Mean nearest-neighbour distance and formation energy of crystals of space group Fmm2

For 9 crystals of space group Fmm2, the mean nearest-neighbour distance and formation energy were calculated with PBEsol using Quantum ESPRESSO 7.5, and the results are collected in the table. The mean atomic mass was taken from the chemical formula and was not calculated.

\begin{tabular}{lrrr}
\hline
crystal & mean atomic mass (u) & mean nearest-neighbour distance (Å) & formation energy (eV/atom) \\
\hline
Sr2Ca2Al6O13 & 27.19 & 1.88 & -3.0576 \\
Si3Ge & 39.22 & 2.36 & 0.1148 \\
FeCo2NiB2 & 42.34 & 2.10 & -0.2857 \\
Si3Sn & 50.74 & 2.41 & 0.1920 \\
Si3Pb & 72.86 & 2.42 & 0.3535 \\
Ga6Cu2As3PTe4 & 81.97 & 2.46 & -0.2579 \\
AlIn3Sb2As2 & 95.60 & 2.60 & -0.1461 \\
TaW7N8 & 98.74 & 2.18 & -0.4317 \\
AlAg12SiSb2 & 99.56 & 2.85 & 0.0272 \\
\hline
\end{tabular}

The largest mean nearest-neighbour distance in the table was found for AlAg12SiSb2 (2.85 Å), the smallest mean nearest-neighbour distance for Sr2Ca2Al6O13 (1.88 Å). Across the table, the mean atomic mass was generally higher for crystals whose mean nearest-neighbour distance was larger. The tendency did not hold for Si3Pb and TaW7N8. Although the mean nearest-neighbour distance of Si3Pb was larger (2.42 Å, compared with 2.18 Å), its mean atomic mass came out lower (72.86 u, compared with 98.74 u). Along the series Si3Ge 2.36 Å, Si3Sn 2.41 Å, Si3Pb 2.42 Å, in which one element moved down its group while the rest stayed the same, every step raised the mean nearest-neighbour distance.